Here we give the transverse speed of sound, bulk modulus and mean nearest-neighbour distance for 12 crystals that contain aluminium. These are calculated values, obtained with PET-OMAD-S in UPET 0.3.1.

| crystal | structure | transverse speed of sound (km/s) | bulk modulus (GPa) | mean nearest-neighbour distance (Å) |
|---|---|---|---|---|
| Al3GaB2N6 | Cm | 5.032 | 168.7 | 1.690 |
| Y2ScAl8InN12 | Cm | 4.368 | 170.6 | 1.938 |
| Sc6AlN7 | R-3m | 5.964 | 198.7 | 2.198 |
| Ta6AlSiC4 | P-6m2 | 3.023 | 222.3 | 2.278 |
| AlGaIn2S6 | P1 | 2.192 | 26.3 | 2.280 |
| AlGaS3 | C2/m | 3.486 | 76.7 | 2.293 |
| Al4Co3Os | Im-3m | 3.862 | 195.3 | 2.491 |
| Al2RhRu | P4/mmm | 3.637 | 196.7 | 2.563 |
| AlGaRu2 | Heusler | 3.154 | 206.9 | 2.582 |
| LiAlGa | P6_3/mmc | 2.054 | 53.2 | 2.664 |
| Li2Al3AgTe6 | P31m | 1.525 | 41.5 | 2.742 |
| Sc2AlIn5 | I4/mmm | 2.104 | 72.6 | 3.100 |

Of all the crystals in the table, Sc6AlN7 has the highest transverse speed of sound (5.964 km/s) and Li2Al3AgTe6 has the lowest transverse speed of sound (1.525 km/s). In this set, a higher transverse speed of sound generally comes with a smaller mean nearest-neighbour distance, although the relation is not strict. Al4Co3Os goes against the trend when set beside Ta6AlSiC4. Its transverse speed of sound is higher, 3.862 km/s against 3.023 km/s, while its mean nearest-neighbour distance is larger, 2.491 Å against 2.278 Å. The 3 crystals that contain nitrogen have a mean transverse speed of sound of 5.121 km/s, compared with 2.782 km/s for the rest.